The net spin moments per atom shown for these 15 crystals of four elements are calculated values, obtained with r2SCAN in VASP 6.6.1. The atomic positions and cell shapes were taken from PBE+U relaxations done beforehand. No calculation is behind the mean atomic mass. The formula of each crystal determines it.

| crystal | structure | net moment per atom (μB) | mean atomic mass (u) |
|---|---|---|---|
| V4Co3AgO12 | C2/m | 0.100 | 34.02 |
| SrNiBO4 | Ccc2 | 0.000 | 31.59 |
| LiVBO4 | Pnma | 0.143 | 18.96 |
| La3Co5GeO14 | P1 | 0.174 | 43.83 |
| RbHfNiF7 | Cmcm | 0.200 | 45.56 |
| Sr3LaFeO6 | R-3c | 0.000 | 50.33 |
| Sr6Mn2Rh3O15 | R32 | 0.038 | 45.55 |
| MnZn7Ge4O16 | P-1 | 0.178 | 37.83 |
| Sr2CrAsO6 | Fm-3m | 0.000 | 39.82 |
| Sr2CrAs2O9 | P2_1/m | 0.142 | 37.22 |
| K2CrCdF7 | Imma | 0.273 | 34.14 |
| KMnBeF6 | P2_1/m | 0.000 | 24.12 |
| NaLiVO3 | C2/m | 0.000 | 21.48 |
| Sr3VFeO7 | I4mm | 0.007 | 40.14 |
| Mn3Fe4SnO12 | C2/m | 0.156 | 34.94 |

- Similar net spin moments per atom, 0.143 μB for LiVBO4 and 0.142 μB for Sr2CrAs2O9, go here with clearly different mean atomic masses, 18.96 u and 37.22 u.
- No clear link between net spin moment per atom and mean atomic mass emerges from these rows.
- The 6 crystals that contain strontium have a mean net spin moment per atom of 0.031 μB, against 0.136 μB for the rest.